My calculations with optB86b-vdW in VASP gave the densities of states near the Fermi level of the 11 crystals of space group Pm shown in the table. For the geometry of each crystal I used structures relaxed earlier with PBEsol. I did not calculate the mean atomic mass, since it can be worked out from the chemical formula alone.

| crystal | mean atomic mass (u) | DOS within 0.2 eV of the Fermi level (states/eV per atom) |
|---|---|---|
| NiPdSiGe | 66 | 0.29 |
| Ni3PtGe4 | 83 | 0.31 |
| NiPd2IrGe4 | 94 | 0.28 |
| HfTi3Si3Ge | 60 | 0.29 |
| Ni3PdGe4 | 72 | 0.29 |
| TaW5Mo2 | 162 | 0.46 |
| Ni3IrSi3Ge | 66 | 0.28 |
| Ti3VSi3Ge | 44 | 0.54 |
| Pd2Pt2Si3Ge | 95 | 0.25 |
| NbMo3As4 | 85 | 0.58 |
| Ni2Pt2Si3Ge | 83 | 0.24 |

As far as this table shows, the density of states near the Fermi level does not follow the mean atomic mass in any obvious way.